### Crystals that contain indium, with effective electron mass and formation energy

The table lists effective electron mass and formation energy for 16 crystals that contain indium. All values were calculated with r2SCAN+D3(BJ)-ATM in the unnamed code.

```
crystal      structure  electron mass (mₑ)  formation energy (eV/atom)
GaIn5N6           P31m                0.04                     -0.2126
In4AsP3           P3m1                0.07                     -0.3580
In4As3P           Cmm2                0.03                     -0.3691
GaIn4P5            R3m                0.10                     -0.3719
In2Au2SeS3          C2                0.51                     -0.4719
Al5GaIn2As8      I-4m2                0.14                     -0.5172
In4TeSeS2         P3m1                0.14                     -0.6244
InSe          P6_3/mmc                0.12                     -0.6676
Ga2In2Se3S        P3m1                0.15                     -0.6755
ScAlIn2N4           C2                0.23                     -0.7857
InHO              Fddd                0.51                     -0.8922
ScInN2            P3m1                0.22                     -1.0338
Li2In2SeS3          C2                0.30                     -1.1546
InOF              Fddd                0.26                     -2.3289
AlInO3             R3c                0.32                     -2.5572
Sc3InO6            R-3                0.56                     -3.3580
```

Of all entries, Sc3InO6 has the largest effective electron mass (0.56 mₑ) and In4As3P the smallest (0.03 mₑ). Where the formation energy is higher, the effective electron mass is usually smaller. Compare In2Au2SeS3 (formation energy -0.4719 eV/atom, effective electron mass 0.51 mₑ) with ScInN2 (formation energy -1.0338 eV/atom, effective electron mass 0.22 mₑ). In2Au2SeS3 has the higher formation energy, yet the larger effective electron mass. The tendency is also broken by InHO and InOF. The formation energy of InHO is higher than that of InOF (-0.8922 eV/atom compared with -2.3289 eV/atom), yet InHO shows a larger effective electron mass (0.51 mₑ compared with 0.26 mₑ).